## Crystals that contain mercury: band gaps

For 6 crystals that contain mercury, the band gaps were calculated with PBEsol0, using PySCF. The results are collected in the table that follows. The geometries were not optimised in these calculations but taken from an earlier relaxation with LDA. The mean atomic mass is included for reference. It depends only on the formula and not on any calculation.

| crystal | structure | band gap (eV) | mean atomic mass (u) |
|---|---|---|---|
| CdHg3Te4 | P-43m | 1.04 | 153 |
| HgCdTe2 | P-4m2 | 1.39 | 142 |
| In2HgTe4 | I-4 | 1.73 | 134 |
| Cd3HgTe4 | P-43m | 1.78 | 131 |
| AgAuHgSiTe4 | I-4 | 0.87 | 130 |
| AgAuHgSiS4 | I-4 | 1.59 | 83 |

The band gap ranges from 0.87 eV for AgAuHgSiTe4 to 1.78 eV for Cd3HgTe4. Knowing the band gap of one of these crystals says little about its mean atomic mass.